**Calculated band gap and mean nearest-neighbour distance of crystals of space group R-3**

This table shows the band gap and mean nearest-neighbour distance of 12 crystals of space group R-3. None of the values is measured: all were calculated in GPAW 26.7.0 with LDA.

| crystal | band gap (eV) | mean nearest-neighbour distance (Å) |
|---|---|---|
| Li2SbPO6 | 2.712 | 1.773 |
| LiAsF6 | 5.431 | 1.777 |
| Li2VSbO6 | 1.845 | 1.880 |
| MgGeO3 | 4.179 | 1.891 |
| MgTiBi2O6 | 2.502 | 2.039 |
| HfSnO3 | 2.039 | 2.075 |
| YScO3 | 4.423 | 2.079 |
| Ba2TaBiO6 | 2.352 | 2.149 |
| MgGeS3 | 0.749 | 2.393 |
| YMo6S8 | 0.000 | 2.403 |
| MgGeSe3 | 0.000 | 2.542 |
| Al6Cu | 0.000 | 2.702 |

The mean nearest-neighbour distance ranges from 1.773 Å for Li2SbPO6 to 2.702 Å for Al6Cu. The band gap and the mean nearest-neighbour distance tend to move in opposite directions: where the band gap is larger, the mean nearest-neighbour distance is mostly smaller. We should not read too much into this tendency. For YScO3 the band gap is 4.423 eV and for Li2VSbO6 it is 1.845 eV, so YScO3 has the larger band gap. Its mean nearest-neighbour distance, however, is larger, at 2.079 Å against 1.880 Å.